**Computed effective electron mass and ionisation energy of sheets that contain tellurium**

We run r2SCAN calculations in VASP 6.6.1 on 7 sheets that contain tellurium and collect their effective electron mass and ionisation energy in the table below. We don't relax the structures in these runs. That step uses PBE+D3(BJ), a different method, and happens first.

| crystal | form | electron mass (mₑ) | ionisation energy (eV) |
|---|---|---|---|
| CdMoTeO6 | 2 layers | 1.13 | 8.39 |
| Bi2Sb4Te6Se3 | 2 layers | 0.10 | 4.97 |
| TeO2 | 2 layers | 0.71 | 6.13 |
| BiSb3Te2Se4 | single layer | 0.12 | 5.73 |
| Sb2Te3 | single layer | 0.11 | 4.99 |
| WTeS | single layer | 0.59 | 4.97 |
| CrGeTe3 | single layer | 0.53 | 5.02 |

For Sb2Te3 we find an ionisation energy of 4.99 eV and an effective electron mass of 0.11 mₑ. For WTeS the ionisation energy is about the same, 4.97 eV, but the effective electron mass is clearly different, 0.59 mₑ. The table shows a clear tendency. Crystals whose ionisation energy is higher mostly have an effective electron mass that is larger too. Not every pair follows it. BiSb3Te2Se4 has an ionisation energy of 5.73 eV and WTeS one of 4.97 eV, but the effective electron mass of BiSb3Te2Se4 is 0.12 mₑ, which is smaller than the 0.59 mₑ of WTeS.